Results for crystals of space group R-3: band gaps

The following table holds calculated values of the band gaps for 7 crystals of space group R-3. The calculations were done with PBEsol in SIESTA. The crystal structures had been relaxed with PBE before these calculations were made. No calculation was needed for the mean atomic mass, since it follows from the formula.

```
crystal,mean atomic mass (u),band gap (eV)
La2LuAlO6,57.58,4.16
LiTaO3,47.18,4.40
Li2TaNbO6,38.37,2.65
In6WO12,56.04,1.58
GaFeO3,34.71,0.83
La2ScAlO6,44.58,4.31
TaAg2SbO6,61.44,1.45
```

The band gap is largest for LiTaO3 (4.40 eV) and smallest for GaFeO3 (0.83 eV). No clear tendency is found when the band gap is compared with the mean atomic mass in this set.